We calculated the surface energy, work function and maximum atomic spin moment of 7 films that contain cobalt with PBE. The calculations were run in VASP 6.6.1. The results are in the table.

\begin{tabular}{lrrrrr}
\hline
crystal & crystal structure & film & surface energy (J/m²) & work function (eV) & max. spin moment of an atom (μB) \\
\hline
AlCo(10-10) & R-3m & 3.9 Å & 1.7 & 4.3 & 1.383 \\
MnFeCo2(010) & Immm & 4.1 Å & 2.1 & 4.7 & 3.490 \\
MnCoGe(11-20) & P6\_3/mmc & 6.1 Å & 1.6 & 4.6 & 3.092 \\
Fe2Co2NiPt(110) & P4/mmm & 8.2 Å & 1.9 & 4.8 & 2.980 \\
TaCo2(10-10) & P6\_3/mmc & 12.4 Å & 2.7 & 4.3 & 0.782 \\
MnGaCo2(110) & Heusler & 6.1 Å & 2.1 & 4.6 & 3.312 \\
Co3Mo(10-10) & P6\_3/mmc & 8.8 Å & 2.8 & 4.6 & 1.400 \\
\hline
\end{tabular}

The maximum atomic spin moment and the work function tend to rise together. A crystal with a larger maximum atomic spin moment usually has a larger work function too. MnGaCo2(110) does not fit the trend when compared with Fe2Co2NiPt(110). It has the larger maximum atomic spin moment of the two (3.312 μB and 2.980 μB). However, its work function is smaller (4.6 eV and 4.8 eV).